## Comparing density of states near the Fermi level and substitution energy among point defects in crystals that contain titanium

For 11 point defects in crystals that contain titanium, we collect here the density of states near the Fermi level and substitution energy as calculated with PBE+D3(BJ) using the unnamed plane-wave code.

\begin{tabular}{lrrrr}
\hline
crystal & crystal structure & defect & DOS within 0.4 eV of the Fermi level (states/eV per atom) & substitution energy (eV) \\
\hline
Ti4Te3Se3S2 & P3m1 & Br-doped, cell of 36 atoms & 0.60 & -1.23 \\
TiReMo2S8 & Pmm2 & Se-doped, cell of 24 atoms & 0.45 & 0.54 \\
HfTiTe4 & P-3m1 & Nb-doped, cell of 24 atoms & 0.44 & 1.21 \\
LiTi3S6 & P-3m1 & Pb-doped, cell of 30 atoms & 0.43 & 4.97 \\
Ti3Te2Se4 & P-3m1 & Sb-doped, cell of 36 atoms & 0.43 & 0.88 \\
TiTaMo2S8 & Pmm2 & P-doped, cell of 48 atoms & 0.42 & 1.53 \\
Ti4Se7S & Pm & As-doped, cell of 48 atoms & 0.42 & 1.21 \\
Ti2Se3S & P3m1 & Te-doped, cell of 24 atoms & 0.32 & 0.67 \\
TiSe2 & CdI2 type & Al-doped, cell of 27 atoms & 0.29 & 1.82 \\
TiPdMoS6 & Cm & As-doped, cell of 27 atoms & 0.28 & 1.14 \\
TiSnS4 & P2/m & Ga-doped, cell of 24 atoms & 0.24 & 0.23 \\
\hline
\end{tabular}

Knowing the density of states near the Fermi level of a crystal here tells us little about its substitution energy. The highest substitution energy in the table belongs to Pb-doped LiTi3S6 (4.97 eV), and the lowest to Br-doped Ti4Te3Se3S2 (-1.23 eV). The energies below are for neutral defects, where atoms are exchanged with the pure elements.